# A table of band gap and lattice thermal conductivity at 300 K for crystals of space group P3m1

This table lists the band gap and lattice thermal conductivity at 300 K of 11 crystals of space group P3m1. The values were calculated with PBEsol in VASP 6.6.1.

```
crystal     band gap (eV)  lattice thermal conductivity at 300 K (W/(m K))
ScAlAs2             1.456                                                5
Ga8AsN7             0.495                                               47
Ga2InAs2P           0.000                                               16
Zn2BeTeSe2          1.326                                               18
Al2GaSbP2           0.000                                               24
ScGa5N6             2.033                                               85
Ga2InSb2P           0.000                                                6
YScAlN3             0.224                                                8
AlBAs2              0.160                                               44
ScAlP2              1.563                                                8
GaAl3As4            1.049                                               37
```

I could not find a clear trend between the band gap and the lattice thermal conductivity at 300 K in this table. Among these crystals, the lattice thermal conductivity at 300 K is highest for ScGa5N6, with 85 W/(m K). It is lowest for ScAlAs2, with 5 W/(m K).